This table holds the maximum atomic spin moment and volume per atom of 11 crystals of three elements, calculated with rVV10 in VASP. I did not calculate the mean atomic mass. It is fixed by the formula of each crystal.

```
crystal  structure  mean atomic mass (u)  max. spin moment of an atom (μB)  volume per atom (Å³)
CrPS4         C2/m                 35.20                              2.80                20.450
CrGa2S4      P-3m1                 45.67                              3.19                20.814
ZnFeO2        P4mm                 38.31                              2.86                11.026
Mn2PI         P3m1                 66.94                              3.63                24.335
Mn2PBr        P3m1                 55.19                              3.63                22.418
CdCoSe2      P-4m2                 82.32                              2.27                24.429
VMoBr6       P-31m                 78.29                              1.77                28.125
TiFeI6          R3                108.14                              3.38                34.854
V3MoSe8      P-6m2                 73.38                              0.94                21.238
HfVS4         C2/m                 59.61                              1.07                20.357
NiH2O2       P-3m1                 18.54                              1.61                 7.843
```

I get the largest volume per atom for TiFeI6, at 34.854 Å³, and the smallest volume per atom for NiH2O2, at 7.843 Å³. Sorting by volume per atom roughly sorts by mean atomic mass too, since larger volumes per atom tend to come with higher mean atomic masses. One pair that does not fit is CrGa2S4 (volume per atom 20.814 Å³, mean atomic mass 45.67 u) and HfVS4 (volume per atom 20.357 Å³, mean atomic mass 59.61 u). The volume per atom of CrGa2S4 is larger, and still its mean atomic mass is lower.